The following table contains calculated density of states near the Fermi level, formation energy and mean nearest-neighbour distance for 15 crystals that contain scandium. All calculations used PBEsol and were run in VASP.

```
crystal              DOS within 0.2 eV of the Fermi level (states/eV per atom)  formation energy (eV/atom)  mean nearest-neighbour distance (Å)
ErSc (WC type)                                                             4.9                        0.05                               3.3209
Sc4ZnPb (P-6m2)                                                            1.4                       -0.30                               2.8945
ScVMo2 (P2/m)                                                              1.0                        0.13                               2.6489
Sc2GeTe2Se2 (R3m)                                                          0.8                       -0.44                               2.6693
ScFe2 (cubic Laves)                                                        0.7                       -0.30                               2.5576
ScGaSb2 (R-3m)                                                             0.6                       -0.32                               2.8781
ScTaGa2 (Pmmm)                                                             0.6                       -0.37                               2.8098
ScNbGe2 (Amm2)                                                             0.6                       -0.46                               2.6778
Sc2TeSe (R-3m)                                                             0.6                       -1.44                               2.7365
Sc6GaBiC2 (P4/mmm)                                                         0.5                       -0.75                               2.4128
SrCaScGeO6 (F-43m)                                                         0.5                       -2.67                               2.0677
Sc3CoC4 (Immm)                                                             0.4                       -0.54                               1.8615
YScAl2As4 (I4/mmm)                                                         0.3                       -0.73                               2.7125
ScHfN2 (R-3m)                                                              0.2                       -2.12                               2.2320
ScAs (P6_3/mmc)                                                            0.1                       -1.15                               2.6591
```

The values of density of states near the Fermi level span the interval between 0.1 states/eV per atom, for ScAs, and 4.9 states/eV per atom, for ErSc. There is a broad tendency for the density of states near the Fermi level to increase with the formation energy: entries with a higher formation energy mostly show a higher density of states near the Fermi level. The trend does not hold for Sc3CoC4 and Sc2TeSe. The formation energy is higher for Sc3CoC4 (-0.54 eV/atom) than for Sc2TeSe (-1.44 eV/atom), but the density of states near the Fermi level of Sc3CoC4, 0.4 states/eV per atom, is lower than the 0.6 states/eV per atom of Sc2TeSe.